**Results for crystals of four elements: volume per atom, maximum zone-centre phonon frequency without LO shift and band gap**

The table lists the volume per atom, maximum zone-centre phonon frequency without LO shift and band gap of 11 crystals of four elements. I calculated all values with rev-vdW-DF2 in CP2K.

```
crystal      structure  volume per atom (Å³)  max. phonon at Γ, no LO shift (cm⁻¹)  band gap (eV)
ScNbBr2N2        P-6m2                18.248                                 713.5          0.000
HfNbCN          P4/mmm                11.504                                 577.5          0.000
TaSnSe2S2           Pm                24.386                                 344.4          0.000
Ga2InAsP2         P3m1                23.627                                 336.4          0.000
GaInSbP           Pmm2                28.208                                 296.3          0.000
Zn2AlAuTe4       I-42m                30.161                                 295.2          0.490
Rb2Ca2BrCl5       Cmmm                31.701                                 284.2          4.532
In3SbAsP          Imm2                30.735                                 274.4          0.000
Rb2Sr2I3Cl3       Pmmm                43.793                                 262.8          3.340
SrCaAsI           Pmm2                44.460                                 237.1          0.591
GaGe2SbTe5         R3m                30.257                                 186.6          0.000
```

Of the crystals in the table, ScNbBr2N2 has the highest maximum zone-centre phonon frequency without LO shift, at 713.5 cm⁻¹, and GaGe2SbTe5 has the lowest maximum zone-centre phonon frequency without LO shift, at 186.6 cm⁻¹. Crystals with a larger volume per atom mostly have a lower maximum zone-centre phonon frequency without LO shift. The tendency does not hold for Rb2Ca2BrCl5 and GaGe2SbTe5. With 31.701 Å³ against 30.257 Å³, Rb2Ca2BrCl5 has the larger volume per atom, but its maximum zone-centre phonon frequency without LO shift, 284.2 cm⁻¹, is higher than that of GaGe2SbTe5, 186.6 cm⁻¹.